What follows is a table of 9 crystals that contain nickel together with their degrees of spin polarisation near the Fermi level. The values are not measured but calculated, using PBEsol as implemented in Quantum ESPRESSO 7.5. The mean atomic mass is listed alongside the calculated values, although it follows simply from the composition given by the formula.

| crystal | structure | mean atomic mass (u) | degree of spin polarisation (%) |
|---|---|---|---|
| Ni3Au | Imm2 | 93.3 | 76.63 |
| MnNiSb | half-Heusler | 78.5 | 95.92 |
| FeCo3Ni3Pd | P-4m2 | 64.4 | 71.66 |
| CoNi | Pmmn | 58.8 | 72.67 |
| FeNi2 | I4/mmm | 57.7 | 56.31 |
| Mn5Co4Ni | P4/mmm | 56.9 | 67.16 |
| Fe3Ni | Cu3Au type | 56.6 | 5.92 |
| Co3Ni3Si2Ge | Pm | 53.5 | 37.83 |
| Fe2Ni2O | Cmmm | 49.0 | 58.10 |

Of the crystals listed, MnNiSb has the highest degree of spin polarisation near the Fermi level, 95.92 %, and Fe3Ni the lowest, at 5.92 %. The mean atomic mass and the degree of spin polarisation near the Fermi level tend to go together: where the mean atomic mass is higher, the degree of spin polarisation near the Fermi level is mostly higher as well. The tendency does not hold everywhere. Compared with Fe2Ni2O, Fe3Ni has the higher mean atomic mass (56.6 u against 49.0 u) but a degree of spin polarisation near the Fermi level that is lower, 5.92 % against 58.10 %. Although the mean atomic mass of Mn5Co4Ni (56.9 u) is close to that of Fe3Ni (56.6 u), the two are clearly apart in degree of spin polarisation near the Fermi level, with 67.16 % against 5.92 %.